Calculations with rVV10 in the unnamed plane-wave code provided the band gap and mean nearest-neighbour distance of 12 crystals of two elements, which are presented in the following table. Unlike the other columns, the mean atomic mass is not a result of the calculations but is obtained from the formula of each crystal.

| crystal | band gap (eV) | mean nearest-neighbour distance (Å) | mean atomic mass (u) |
|---|---|---|---|
| SiC (zinc blende) | 1.59 | 1.903 | 20.05 |
| Bi8S9 (R-3m) | 0.00 | 2.858 | 115.32 |
| TeSe (P2) | 0.00 | 2.629 | 103.29 |
| CCl4 (C2/c) | 3.95 | 1.791 | 30.76 |
| GaSe (R3m) | 0.31 | 2.496 | 74.35 |
| TaS2 (R3m) | 0.00 | 2.499 | 81.69 |
| GaP (P6_3/mmc) | 0.51 | 2.271 | 50.35 |
| NbS2 (R3m) | 0.00 | 2.504 | 52.34 |
| CS2 (Pa-3) | 2.92 | 1.564 | 25.38 |
| CBr4 (C2/c) | 2.34 | 1.974 | 66.33 |
| MoTe2 (Pa-3) | 0.00 | 2.824 | 117.05 |
| WTe2 (Pmn2_1) | 0.00 | 2.791 | 146.35 |

- For most pairs of crystals in the table, the one with the larger mean nearest-neighbour distance has the smaller band gap.
- An exception is CCl4. Its mean nearest-neighbour distance (1.791 Å) is larger than that of CS2 (1.564 Å), yet its band gap, 3.95 eV, is larger than the 2.92 eV of CS2.
- Among the crystals in the table, Bi8S9 has the largest mean nearest-neighbour distance, at 2.858 Å, and CS2 has the smallest mean nearest-neighbour distance, at 1.564 Å.